### Density of states near the Fermi level and Fermi velocity of crystals of two elements

Calculated density of states near the Fermi level and Fermi velocity for 14 crystals of two elements. Method LDA (VWN), program FLEUR MaX-R8.1. Before the runs, all structures had been relaxed with PBE. The mean atomic mass column comes from the formula, not from the calculations.

```
crystal	structure	DOS within 0.2 eV of the Fermi level (states/eV per atom)	mean Fermi velocity (×10⁵ m/s)	mean atomic mass (u)
Al2Cu	antifluorite	0.3	11.4	39.2
GePb	zinc blende	0.2	8.2	139.9
Al2Si	CdI2 type	0.4	13.6	27.3
LaBi3	Cu3Au type	0.6	7.7	191.5
GaBi	P4/nmm	0.3	6.4	139.4
NiSb	NiAs type	0.6	6.0	90.2
PtBi	NiAs type	0.5	8.4	202.0
Ag3Mo	Fm-3m	1.2	1.7	104.9
GePb	R-3m	0.6	7.3	139.9
AlCo	R-3m	0.9	2.6	43.0
PdPt3	Cu3Au type	1.8	3.1	172.9
CuO	P4_2/mmc	0.6	2.9	39.8
IrSn	NiAs type	0.4	7.5	155.5
CoSi2	fluorite	0.4	7.5	38.4
```

In most rows a higher Fermi velocity goes with a lower density of states near the Fermi level. Counterexample: Fermi velocity of PtBi is higher than that of GaBi (8.4 ×10⁵ m/s, 6.4 ×10⁵ m/s), yet the density of states near the Fermi level of PtBi is higher (0.5 states/eV per atom, 0.3 states/eV per atom). The 3 crystals that contain aluminium average 9.2 ×10⁵ m/s in Fermi velocity. The others average 6.1 ×10⁵ m/s. Range of Fermi velocity: from 1.7 ×10⁵ m/s for Ag3Mo to 13.6 ×10⁵ m/s for Al2Si.